# Reading a table of crystals of two elements: Debye temperature and formation energy

For this exercise we take 12 crystals of two elements and tabulate their Debye temperature and formation energy. Every value was calculated with PET-OMat-S, using UPET.

```
crystal  structure  elastic Debye temperature (K)  formation energy (eV/atom)
Al5Ni2        R-3m                            454                       −0.27
CoGe2     fluorite                            331                       −0.14
CoSi2       I4/mmm                            429                       −0.11
Co2Ni           Cm                            488                       −0.01
Si13Ge         R3m                            581                        0.00
TiMo3        Pm-3n                            422                        0.01
Ta3Fe        Fm-3m                            266                        0.02
Co2Rh         C2/m                            427                        0.06
NbGe3        Pm-3n                            294                        0.06
Ni4N         Pm-3m                            435                        0.08
W6C5          C2/m                            492                        0.13
Co6Ag        P-3m1                            397                        0.15
```

Setting the formation energy against the Debye temperature, we find no consistent pattern in these crystals. Of all the crystals listed, Co6Ag has the highest formation energy (0.15 eV/atom) and Al5Ni2 the lowest (−0.27 eV/atom).